Computed shear modulus, formation energy, elastic constant C12 and elastic constant C13 for crystals that contain gallium

The table below lists the shear modulus, formation energy, elastic constant C12 and elastic constant C13 of 7 crystals that contain gallium, all calculated with SevenNet-0 in SevenNet.

```
crystal           shear modulus (GPa)  formation energy (eV/atom)  C12 (GPa)  C13 (GPa)
YGaIn2O6 (R3)                   53.77                       −2.12      139.2      94.61
AlGa2PN2 (I-4m2)                43.83                       −0.51       66.0      91.38
Sc2GaN3 (P-3m1)                 88.75                       −1.32      157.5     124.27
GaInO3 (R3c)                    59.21                       −1.70      140.9      92.75
GdGaO3 (R3c)                    62.90                       −2.67      143.4      74.88
ScAl2GaN4 (P3m1)                77.59                       −1.23      123.9     113.38
AlGaSbAs (R3m)                  20.16                       −0.26       35.0      33.63
```

The formation energy ranges from −2.67 eV/atom for GdGaO3 up to −0.26 eV/atom for AlGaSbAs. On the whole, crystals with a higher formation energy have a lower elastic constant C12, though not every pair follows this. Not all crystals follow this pattern. The formation energy is higher for Sc2GaN3 (−1.32 eV/atom) than for YGaIn2O6 (−2.12 eV/atom), whereas the elastic constant C12 of Sc2GaN3 (157.5 GPa) is higher than that of YGaIn2O6 (139.2 GPa). The mean formation energy is −2.16 eV/atom among the 3 crystals that contain oxygen, compared with −0.83 eV/atom among the rest.

Keep in mind that these calculations say nothing about whether every crystal here can be made, and some are known only on paper.